Here we summarize PBEsol calculations in VASP 6.6.1 of the static permittivity and electronic permittivity for 8 crystals of space group I4/mmm.

| crystal | static relative permittivity | electronic relative permittivity |
|---|---|---|
| K2PdH4 | 6 | 2.9 |
| SrO2 | 14 | 3.4 |
| Na4Br2O | 9 | 3.1 |
| Cs2SnBr2Cl4 | 6 | 3.2 |
| CaO2 | 20 | 3.5 |
| Al2O3 | 8 | 2.7 |
| BaO2 | 16 | 3.7 |
| SrLi2Ta2O7 | 51 | 4.7 |

- Crystals with a higher static permittivity mostly have a higher electronic permittivity as well, though the trend is not strict.
- The trend does not hold for Al2O3 and Cs2SnBr2Cl4. With 8 against 6, Al2O3 has the higher static permittivity, and still its electronic permittivity, at 2.7, is lower than that of Cs2SnBr2Cl4, at 3.2.
- The electronic permittivity spans from 2.7 for Al2O3 to 4.7 for SrLi2Ta2O7.
- Along CaO2 3.5, SrO2 3.4, BaO2 3.7, where one element moves down its group, the electronic permittivity shows no steady trend.